Below are minimum direct gaps of 7 crystals of space group Pnnm. None of the values is measured. They were computed in GPAW with GLLB-SC. The geometries are r2SCAN-relaxed. The mean atomic mass column needs no calculation. The formula alone fixes it.

| crystal | minimum direct gap (eV) | mean atomic mass (u) |
|---|---|---|
| OsSb2 | 0.956 | 144.58 |
| CaCl2 | 9.791 | 36.99 |
| SiC | 2.250 | 20.05 |
| Al2SiO5 | 8.890 | 20.26 |
| OsAs2 | 1.472 | 113.36 |
| InS | 2.745 | 73.44 |
| RuAs2 | 1.121 | 83.64 |

CaCl2 has the largest minimum direct gap in the table: 9.791 eV. OsSb2 has the smallest: 0.956 eV. Sorting by mean atomic mass roughly reverses the order by minimum direct gap. The crystals with a higher mean atomic mass mostly show a smaller minimum direct gap. The trend fails for CaCl2 and SiC. By mean atomic mass, CaCl2 is ahead: 36.99 u against 20.05 u. By minimum direct gap, the result is larger for CaCl2: 9.791 eV against 2.250 eV. Compare SiC and Al2SiO5. Their mean atomic masses are 20.05 u and 20.26 u, nearly equal. Their minimum direct gaps are 2.250 eV and 8.890 eV, clearly apart.